Here are 9 crystals with the chalcopyrite structure, with their band gap and volume per atom as calculated with PBE using the unnamed code. Mean atomic mass comes straight from the formula rather than from the calculations.

\begin{tabular}{lrrr}
\hline
crystal & band gap (eV) & volume per atom (Å³) & mean atomic mass (u) \\
\hline
AlBN2 & 2.89 & 8.1 & 16.45 \\
CdSiP2 & 1.42 & 21.7 & 50.61 \\
ZnSiP2 & 1.36 & 19.3 & 38.85 \\
ZnGeP2 & 1.14 & 20.5 & 49.99 \\
ZnSnP2 & 0.68 & 23.2 & 61.51 \\
CdGeAs2 & 0.12 & 26.3 & 83.72 \\
AgInTe2 & 0.05 & 35.1 & 119.47 \\
GaCuSe2 & 0.00 & 22.6 & 72.80 \\
CuInS2 & 0.00 & 21.8 & 60.62 \\
\hline
\end{tabular}

Consider ZnSiP2 1.36 eV, ZnGeP2 1.14 eV, ZnSnP2 0.68 eV. Each step replaces one element by the one below it in the periodic table, and each step lowers the band gap. Where the mean atomic mass is higher, the band gap is mostly smaller. CdGeAs2 and CuInS2 go against this tendency. CdGeAs2 has the higher mean atomic mass (83.72 u against 60.62 u), yet its band gap is larger than that of CuInS2: 0.12 eV compared with 0.00 eV.

Calculations with PBE generally overestimate volumes a little, leaving densities a little too low.